Using RPBE as implemented in VASP, we obtain the work function and density of states near the Fermi level of 10 films that contain platinum, shown in the table. The structures come from a prior relaxation with PBE.

```
crystal	crystal structure	film	work function (eV)	DOS within 0.2 eV of the Fermi level (states/eV per atom)
Co2PdPt(110)	Pmmm	8.7 Å	4.861	1.3
ZnPt3(111)	Cu3Au type	4.5 Å	5.149	1.1
Hf2CuPt(110)	P4/mmm	7.0 Å	3.851	1.1
MnPt3(111)	Cu3Au type	6.8 Å	5.050	1.0
Ga2Fe3Pt3(111)	–	8 Å, Pt at the surface	4.663	0.7
TaPtWSi2Ge(100)	–	8 Å, Pt at the surface	4.652	0.7
NiPtSi2(100)	Pmn2_1	7.0 Å	4.734	0.4
PtSi(010)	Pnma	7.3 Å	4.773	0.4
Cu3Pt(111)	Cu3Au type	8.6 Å	4.778	0.4
Pt2SiGe(100)	Pmma	5.0 Å	4.737	0.2
```

Of all crystals listed, Co2PdPt(110) shows the highest density of states near the Fermi level, at 1.3 states/eV per atom, while Pt2SiGe(100) shows the lowest, at 0.2 states/eV per atom. We find no clear connection between the density of states near the Fermi level and the work function of these crystals. Averaged over the 4 crystals that contain silicon, the density of states near the Fermi level is 0.4 states/eV per atom, compared with 0.9 states/eV per atom for the rest.